Computed electron affinity, ionisation energy and surface energy for films that contain strontium

This table gives calculated values, not measured ones: the electron affinity, ionisation energy and surface energy of 12 films that contain strontium, obtained with PBEsol in the unnamed code.

| crystal | crystal structure | film | electron affinity (eV) | ionisation energy (eV) | surface energy (J/m²) |
|---|---|---|---|---|---|
| SrBiClO2(100) | Cmcm | 8.5 Å | 4.1 | 5.8 | 0.972 |
| SrS3(010) | Aea2 | 4.0 Å | 3.3 | 4.8 | 0.330 |
| SrZnCdAs2(11-20) | P3m1 | 4.3 Å | 3.3 | 4.3 | 0.606 |
| SrCaCd4Sb4(010) | C2/m | 4.7 Å | 3.3 | 4.6 | 0.495 |
| SrCaTe2(110) | P4/mmm | 12.9 Å | 2.9 | 4.6 | 0.329 |
| BaSrBiCl(110) | P4/mmm | 6.6 Å | 2.7 | 3.3 | 0.249 |
| SrZrO2(11-20) | R3m | 5.4 Å | 2.7 | 2.8 | 0.525 |
| Sr3SiO(001) | Pnma | 3.5 Å | 2.4 | 2.5 | 0.717 |
| Ba2SrS3(010) | Immm | 9.3 Å | 2.2 | 4.3 | 0.369 |
| Sr2ZrHfO6(100) | I4/m | 8.6 Å | 2.2 | 5.9 | 1.258 |
| Sr2Ca2Bi2O(100) | Imm2 | 4.8 Å | 2.0 | 2.6 | 0.601 |
| RbSrCO3F(11-20) | P-6m2 | 5.3 Å | 1.6 | 5.2 | 0.443 |

The surface energy does not follow the ionisation energy in any clear way here.